Collected below are the volume per atom and formation energy of 9 crystals that contain gallium, obtained from PBE calculations carried out with VASP.

| crystal | structure | volume per atom (Å³) | formation energy (eV/atom) |
|---|---|---|---|
| Ti2Mn2GaC3 | P6_3/mmc | 10.72 | -0.50 |
| Y4Sc2GaInN8 | Pm | 13.11 | -1.24 |
| AlGa2In2N5 | C222 | 13.11 | -0.37 |
| V17MnGa2Ge4 | Pmm2 | 13.44 | -0.28 |
| Ga2In2AsN3 | Cm | 16.61 | 0.03 |
| Ga2Ag | P4/mmm | 18.89 | 0.00 |
| AlGaIn3As3N2 | Cm | 20.81 | -0.15 |
| Ga2InBAs4 | P3m1 | 22.62 | -0.02 |
| Ga2InBSb4 | P3m1 | 28.46 | 0.16 |

Crystals with a larger volume per atom tend to have a higher formation energy as well. Counter to this trend, the volume per atom of AlGaIn3As3N2 (20.81 Å³) is larger than that of Ga2In2AsN3 (16.61 Å³), and yet the formation energy of AlGaIn3As3N2 (-0.15 eV/atom) is lower than that of Ga2In2AsN3 (0.03 eV/atom). Of the crystals listed, Ga2InBSb4 has the largest volume per atom, at 28.46 Å³, and Ti2Mn2GaC3 the smallest, at 10.72 Å³.